Results for crystals of two elements: formation energy, maximum zone-centre phonon frequency without LO shift and mean nearest-neighbour distance

This table gives the formation energy, maximum zone-centre phonon frequency without LO shift and mean nearest-neighbour distance of 12 crystals of two elements as calculated with PBEsol in the unnamed plane-wave code.

| crystal | formation energy (eV/atom) | max. phonon at Γ, no LO shift (cm⁻¹) | mean nearest-neighbour distance (Å) |
|---|---|---|---|
| GePb4 (R-3m) | 0.324 | 161.3 | 2.84 |
| GeN2 (Pa-3) | 0.072 | 994.1 | 1.63 |
| ZrSe2 (fluorite) | −1.046 | 155.5 | 2.82 |
| ThAl (Cmcm) | −0.276 | 350.1 | 2.88 |
| AuSi4 (Ccce) | 0.174 | 363.8 | 2.45 |
| Mg3In2 (R-3m) | −0.028 | 220.1 | 3.01 |
| NbSi2 (Cmcm) | −0.500 | 444.0 | 2.51 |
| YbSi (Cmcm) | −0.707 | 377.2 | 2.68 |
| ZnS (P3m1) | −0.830 | 339.0 | 2.32 |
| Cu3Rh (Cmmm) | 0.044 | 279.6 | 2.56 |
| InN (wurtzite) | 0.002 | 561.5 | 2.16 |
| Cu2Ru (Immm) | 0.319 | 225.0 | 2.48 |

Crystals with a higher maximum zone-centre phonon frequency without LO shift tend to have a smaller mean nearest-neighbour distance. ThAl and Cu2Ru go against this tendency: ThAl has the higher maximum zone-centre phonon frequency without LO shift (350.1 cm⁻¹ against 225.0 cm⁻¹), yet its mean nearest-neighbour distance is larger, 2.88 Å against 2.48 Å. No crystal here exceeds GeN2 in maximum zone-centre phonon frequency without LO shift, which reaches 994.1 cm⁻¹, and none falls below ZrSe2, which comes to 155.5 cm⁻¹.